Below are 17 films with (110) faces with their net spin moment per atom and density of states near the Fermi level. The values come from PBEsol calculations in SIESTA 5.4.2. Structural relaxation had been carried out beforehand with PBE.

| crystal | crystal structure | film | net moment per atom (μB) | DOS within 0.2 eV of the Fermi level (states/eV per atom) |
|---|---|---|---|---|
| Mn4Al6Co5Ni5(110) | – | 10 Å, Mn at the surface | 0.9 | 0.669 |
| Al2CoNi(110) | P4/mmm | 8.2 Å | 0.0 | 0.563 |
| FeNi(110) | P4/mmm | 8.9 Å | 1.7 | 0.857 |
| HfGa2Co3(110) | – | 12 Å, Hf at the surface | 0.0 | 0.649 |
| Fe2CoNiB2(110) | Fmm2 | 3.6 Å | 1.0 | 0.880 |
| MnGa(110) | P4/mmm | 3.8 Å | 1.7 | 0.995 |
| CoNiSi(110) | half-Heusler | 3.8 Å | 0.5 | 1.647 |
| Fe2CoCu(110) | Pmmm | 6.2 Å | 1.8 | 1.219 |
| BeCo(110) | CsCl type | 7.3 Å | 0.4 | 1.038 |
| Ni(110) | fcc | 11.2 Å | 0.7 | 1.909 |
| MnPtSb(110) | half-Heusler | 8.8 Å | 1.4 | 0.398 |
| Fe2CoNi(110) | Pmmm | 4.1 Å | 2.1 | 1.046 |
| MnGaFePt(110) | F-43m | 6.3 Å | 1.6 | 1.173 |
| Ni3CuPt2(110) | – | 12 Å, Cu at the surface | 0.5 | 1.526 |
| MnNiSb(110) | half-Heusler | 4.2 Å | 1.3 | 0.679 |
| VCrBC(110) | – | 8 Å, Cr at the surface | 0.0 | 0.693 |
| CoNi2Cu3(110) | Pmmm | 8.2 Å | 0.5 | 0.931 |

The density of states near the Fermi level ranges from 0.398 states/eV per atom for MnPtSb(110) to 1.909 states/eV per atom for Ni(110). No consistent trend connects the density of states near the Fermi level with the net spin moment per atom in the table.